### Computed bulk modulus, elastic constant C33, shear modulus and minimum direct gap for crystals of space group R-3m

For 6 crystals of space group R-3m, the bulk modulus, elastic constant C33, shear modulus and minimum direct gap given here were obtained from PBE+D3(BJ) calculations carried out with SIESTA.

<table>
<tr><th>crystal</th><th>bulk modulus (GPa)</th><th>C33 (GPa)</th><th>shear modulus (GPa)</th><th>minimum direct gap (eV)</th></tr>
<tr><td>ZnSiN2</td><td>257.0</td><td>534</td><td>149</td><td>3.006</td></tr>
<tr><td>InCuO2</td><td>120.8</td><td>305</td><td>30</td><td>0.560</td></tr>
<tr><td>InAgO2</td><td>110.8</td><td>291</td><td>24</td><td>0.869</td></tr>
<tr><td>CaPbF4</td><td>72.0</td><td>110</td><td>27</td><td>4.944</td></tr>
<tr><td>LiAgCl2</td><td>41.4</td><td>67</td><td>14</td><td>3.150</td></tr>
<tr><td>RbLaCl4</td><td>25.8</td><td>30</td><td>10</td><td>4.062</td></tr>
</table>

In this set, the order by bulk modulus matches the order by elastic constant C33 for every entry. Among the entries, ZnSiN2 has the highest elastic constant C33 at 534 GPa, while RbLaCl4 has the lowest, at 30 GPa.